Entries: 16 films that contain silicon. For each, ionisation energy and band gap as calculated with HSEsol (VASP 6.6.1). Relaxation was done separately, with PBE.

```
crystal             crystal structure                    film  ionisation energy (eV)  band gap (eV)
SiGeO4(001)                    P2_1/c                   4.7 Å                   9.493            6.0
Si5S2O8(001)                        –   9 Å, S at the surface                   7.926            4.1
SiC(10-10)                   wurtzite        10.7 Å, H-capped                   5.593            3.7
Si5Se2O8(001)                       –  9 Å, Se at the surface                   7.239            3.5
Li4SiGeS6(010)                     Cm                  17.7 Å                   6.733            3.4
Si3N4(0001)                    P6_3/m                   7.3 Å                   6.662            3.1
SiO2(110)                      C222_1                  13.2 Å                   7.683            3.1
Si2Ge(11-20)                     P3m1         3.9 Å, H-capped                   5.554            2.8
Si5Te2O8(001)                       –  9 Å, Te at the surface                   6.312            2.4
SiGeSn(010)                        Cm         6.3 Å, H-capped                   5.202            2.1
Si5Ge(11-20)                     P3m1         7.8 Å, H-capped                   5.137            1.8
SiGe(001)                        Pnma         6.8 Å, H-capped                   4.980            1.5
Si2Ge3Sn(100)                   I-4m2         8.2 Å, H-capped                   4.831            1.5
Cd2Si2BiAs3(11-20)                  –  8 Å, Bi at the surface                   4.813            0.7
TiPtSi(110)              half-Heusler                   8.3 Å                   4.518            0.5
Sr2Si(010)                       Pnma                  10.3 Å                   2.755            0.4
```

Where the band gap is larger, the ionisation energy is mostly higher too. Exception: SiC(10-10) has the larger band gap (3.7 eV vs 3.1 eV for SiO2(110)), but its ionisation energy is lower (5.593 eV vs 7.683 eV). The 5 crystals that contain oxygen average 3.8 eV in band gap. The others average 2.0 eV.